Calculated ionisation energy and band gap for sheets that contain magnesium

Below are the ionisation energy and band gap of 9 sheets that contain magnesium. Every value was computed with HSE06@PBE using GPAW 26.7.0. Structures were not relaxed in these runs but taken from a prior relaxation with PBE.

\begin{tabular}{lrr}
\hline
crystal & ionisation energy (eV) & band gap (eV) \\
\hline
Mg2GeSe6S & 6.6 & 2.21 \\
MgAu2SiS4 & 5.9 & 2.82 \\
MgHgBr4 & 7.8 & 3.17 \\
MgCdHg2Br8 & 7.8 & 3.21 \\
MgH2O2 & 6.0 & 5.00 \\
MgZnCd2Cl8 & 9.0 & 5.44 \\
MgCdCl4 & 9.0 & 5.52 \\
MgZnCl4 & 9.0 & 5.98 \\
Mg2ZnCl6 & 9.0 & 6.23 \\
\hline
\end{tabular}

On the whole, crystals with a higher ionisation energy also have a larger band gap, though the trend is not strict. One exception is MgHgBr4 against MgH2O2: MgHgBr4 has the higher ionisation energy (7.8 eV against 6.0 eV), yet its band gap is smaller, at 3.17 eV compared with 5.00 eV. Of the crystals in the table, 4 contain chlorine. Their mean band gap is 5.79 eV, while that of the others is 3.28 eV.